What follows is a table of volume per atom, density and band gap for 7 crystals that contain oxygen, computed with WC in SIESTA. Mean atomic masses are taken from the formulas rather than calculated.

```
crystal,structure,mean atomic mass (u),volume per atom (Å³),density (g/cm³),band gap (eV)
RhAgO2,R-3m,60.69,12.7,7.96,0.40
SnO2,P6_3/mmc,50.24,29.9,2.79,0.86
NaLaSn2O6,I-42m,49.53,13.2,6.24,1.51
Ti2SnPbO6,I4mm,51.76,12.7,6.76,1.15
Au2IO3,R-3m,94.81,17.0,9.28,0.00
BaSrTi2O6,Fm-3m,41.67,12.3,5.64,1.76
HfTiPb2O6,P4/mmm,73.68,13.1,9.32,1.65
```

HfTiPb2O6 has the highest density here (9.32 g/cm³), and SnO2 the lowest (2.79 g/cm³). Mostly, the crystals with a higher mean atomic mass also show a higher density. An exception shows up with SnO2, whose mean atomic mass of 50.24 u is higher than that of NaLaSn2O6 (49.53 u). Its density, 2.79 g/cm³, is nonetheless lower than the 6.24 g/cm³ of NaLaSn2O6. The reason SnO2 is less dense than NaLaSn2O6 despite its heavier atoms is the volume per atom, 29.9 Å³ for SnO2 against 13.2 Å³ for NaLaSn2O6. Since density is mass divided by that volume, the larger volume wins. The 3 crystals that contain tin have a mean density of 5.26 g/cm³, the others one of 8.05 g/cm³. Take SnO2 and NaLaSn2O6: almost equal in mean atomic mass, at 50.24 u and 49.53 u, but clearly apart in density, at 2.79 g/cm³ and 6.24 g/cm³. With WC, calculated band gaps usually come out below the measured ones. Calculations like these do not show whether all of these crystals can actually be made, and some exist only on paper.